Crystals of space group P-6 that contain nitrogen and their longitudinal speed of sound, density and shear modulus

For 10 crystals of space group P-6 that contain nitrogen I have computed the longitudinal speed of sound, density and shear modulus with PET-OMat-S, using UPET. The results are collected in the table below.

```
crystal,longitudinal speed of sound (km/s),density (g/cm³),shear modulus (GPa)
HfVN2,6.522,9.7,125
Ta2NbN3,6.710,11.8,175
TiTa2Nb2WN6,6.811,10.5,156
Ta2Nb2CrWN6,6.395,10.8,125
HfMoN2,6.476,10.8,134
Si3Pb3N8,4.926,6.9,51
TaNbN2,6.957,10.7,169
ZrTa2Nb2WN6,6.784,10.7,158
V3Al3N8,8.280,3.3,45
Ta2WN3,6.084,14.4,157
```

A higher shear modulus goes, in most cases, with a higher density. Consider TiTa2Nb2WN6 and Ta2Nb2CrWN6. The shear modulus is 156 GPa for TiTa2Nb2WN6 and 125 GPa for Ta2Nb2CrWN6, so TiTa2Nb2WN6 has the higher shear modulus. Its density, however, is lower: 10.5 g/cm³, as against 10.8 g/cm³. TaNbN2 and HfMoN2 also run against the tendency: the shear modulus is 169 GPa for TaNbN2 and 134 GPa for HfMoN2, yet the density is 10.7 g/cm³ for TaNbN2 and 10.8 g/cm³ for HfMoN2, so the density of TaNbN2 is lower. The shear modulus ranges from 45 GPa for V3Al3N8 to 175 GPa for Ta2NbN3. The 6 crystals that contain tantalum have a mean shear modulus of 157 GPa, the others one of 89 GPa.